### Calculated change in volume per atom and distance to the site's neighbours for point defects in crystals that contain titanium

What follows is a table of 12 point defects in crystals that contain titanium, each given with its change in volume per atom and distance to the site's neighbours. None of these figures was measured: they come from calculations with LDA, carried out in Quantum ESPRESSO.

| crystal | crystal structure | defect | change in volume (%) | mean distance to neighbours (Å) |
|---|---|---|---|---|
| TiNbSi4 | F222 | 16.7% Zr | 1.4 | 2.8591 |
| Ti4Si3Ge | Cmmm | 6.25% Sc | 0.7 | 2.7716 |
| TiNbAl2Ru4 | R-3m | 25% Zn | -0.2 | 2.6190 |
| ZrTiS4 | P-3m1 | 25% As, +1% biaxial strain in the (0001) plane | 0.1 | 2.6008 |
| LiTiS2 | P-3m1 | 25% As | 3.7 | 2.5822 |
| ZrTiN2 | R-3m | 14.3% Pb | 3.1 | 2.4096 |
| TiB2 | P6/mmm | 12.5% Nb | 1.2 | 2.3733 |
| HfTi3AlN3 | P-3m1 | 5.56% O | 0.0 | 2.1852 |
| TiMoN2 | P-6m2 | 11.1% Nb | 0.7 | 2.1665 |
| Hf2TiNbO8 | C2/m | 12.5% F | 0.0 | 2.1451 |
| Ti4ZnPbN2 | P-6m2 | 25% O | 0.0 | 2.0677 |
| TiO2 | I4/mmm | 8.33% In | 2.4 | 2.0192 |

Among these crystals, LiTiS2 with 25% As has the largest change in volume per atom, at 3.7 %, and TiNbAl2Ru4 with 25% Zn the smallest, at -0.2 %. No consistent connection between distance to the site's neighbours and change in volume per atom can be read from these values.